Computed volume per atom, Young's modulus and formation energy of crystals of three elements

Calculations with SevenNet-0 in SevenNet 0.13.0 supplied the volume per atom, Young's modulus and formation energy of the 21 crystals of three elements shown in the table. Unlike the other columns, the mean atomic mass derives from the formula rather than from the calculations.

```
crystal   structure  volume per atom (Å³)  Young's modulus (GPa)  formation energy (eV/atom)  mean atomic mass (u)
NiRuSn8       I-4c2                 23.30                  35.88                      -0.144                 110.9
HfSiO4        F-43m                 23.32                  61.49                      -3.122                  45.1
Ca3GeO        Pm-3m                 21.29                  83.23                      -1.596                  41.8
Co2CuRu          Cm                 11.94                 100.62                       0.184                  70.6
Co4Se7S          R3                 16.36                 113.26                      -0.282                  68.4
Rh2SiGe      Pmc2_1                 14.72                 115.29                      -0.689                  76.6
GeCO4            P2                 10.58                 116.69                      -1.257                  24.8
ScInN2       Pmn2_1                 15.36                 122.92                      -0.821                  46.9
V2GeC           R3m                 11.98                 125.71                      -0.540                  46.6
Nb5Pt2Mo      P-4m2                 17.33                 125.87                      -0.402                 118.8
TiWSi4         Amm2                 14.12                 132.46                      -0.433                  57.3
HfWN2           P-6                 11.52                 140.82                      -0.788                  97.6
Nb4Co7Cu       P2/m                 12.89                 146.39                      -0.123                  70.6
MoSiGe         I4mm                 14.44                 148.12                      -0.379                  65.6
TiNbCo6      P4/mmm                 11.87                 155.40                      -0.237                  61.8
TaRuO4         Pmmm                 11.49                 172.84                      -1.917                  57.7
TaRuO4         Cmmm                 11.46                 180.22                      -1.968                  57.7
TaFe8W3        P3m1                 12.35                 210.81                      -0.179                  98.3
TiAl2O5        Cmcm                 10.47                 220.49                      -3.057                  22.7
HfVN2         P-6m2                 10.25                 228.59                      -1.302                  64.4
YZrB4          Immm                 11.08                 288.20                      -0.779                  37.2
```

YZrB4 shows the highest Young's modulus in the table (288.20 GPa), while NiRuSn8 shows the lowest Young's modulus (35.88 GPa). Crystals with a higher Young's modulus generally have a smaller volume per atom. One departure from the trend concerns TaFe8W3 and GeCO4. The Young's modulus is 210.81 GPa for TaFe8W3 and 116.69 GPa for GeCO4, while the volume per atom is 12.35 Å³ and 10.58 Å³ respectively, so the volume per atom of TaFe8W3 is larger.